## A survey of band gap and effective electron mass in crystals that contain cadmium

Listed below are 7 crystals that contain cadmium together with their band gap and effective electron mass, as calculated with PBE+D3 in VASP. The geometries used here come from an earlier relaxation with PBE+D3(BJ). The mean atomic mass column needs no calculation, since it is fixed by the formula of each crystal. Newcomers should be aware that PBE+D3 usually gives band gaps that are smaller than measured values.

```
crystal             mean atomic mass (u)  band gap (eV)  electron mass (mₑ)
ZnCd2SnO4 (Pmm2)                   59.11          0.880                0.70
Zn3CdBr2Cl6 (P3m1)                 56.75          3.108                0.36
ZnCd3Br2Cl6 (P3m1)                 64.59          2.866                0.34
CdPbTe2 (R3m)                     143.70          0.689                0.35
Mg2CdHgI8 (Pm)                    114.73          1.853                0.38
MgCdI4 (P2_1/m)                   107.39          2.446                0.30
MgCdCl4 (C2/m)                     46.42          3.934                0.45
```

The band gap is largest for MgCdCl4 (3.934 eV) and smallest for CdPbTe2 (0.689 eV). On the whole, the band gap is smaller in crystals whose mean atomic mass is higher, although not in every case. Compare MgCdI4 with ZnCd2SnO4. Although MgCdI4 has the higher mean atomic mass (107.39 u versus 59.11 u), its band gap of 2.446 eV is larger than that of ZnCd2SnO4, which is 0.880 eV. A useful split is between the 3 crystals that contain chlorine and the others. The mean band gap is 3.303 eV for the former and 1.467 eV for the latter.